The table lists the volume per atom and minimum direct gap of 11 crystals that contain calcium, calculated with PBE+D4 in CP2K. Mean atomic mass comes from the formula, not from the calculations.

| crystal | structure | mean atomic mass (u) | volume per atom (Å³) | minimum direct gap (eV) |
|---|---|---|---|---|
| CaCdF4 | R-3m | 38 | 13.84 | 4.6 |
| CsCaF3 | cubic perovskite | 46 | 19.23 | 7.0 |
| Ca3SbN | Pm-3m | 51 | 22.77 | 0.3 |
| CaMg2As2 | P-3m1 | 48 | 23.36 | 1.5 |
| CaCl2 | fluorite | 37 | 25.04 | 4.9 |
| CaSO4 | F-43m | 23 | 26.08 | 5.1 |
| CaCdCl4 | P2/m | 49 | 26.13 | 3.7 |
| Rb2CaH2Cl2 | P4/mmm | 41 | 29.88 | 3.8 |
| CaCdBr4 | P2/m | 79 | 30.49 | 3.0 |
| CaCdI4 | P2/m | 110 | 37.48 | 2.4 |
| CaCdAsI | Pmm2 | 89 | 37.77 | 1.4 |

In most pairs of crystals, the one with the higher mean atomic mass has the smaller minimum direct gap. Compare CaCdI4 and Ca3SbN: the mean atomic mass is 110 u against 51 u, so higher for CaCdI4, but the minimum direct gap of CaCdI4, 2.4 eV, is larger than the 0.3 eV of Ca3SbN. A further exception concerns CsCaF3 and CaCdF4. Although the mean atomic mass of CsCaF3 is higher (46 u against 38 u), its minimum direct gap is larger (7.0 eV against 4.6 eV).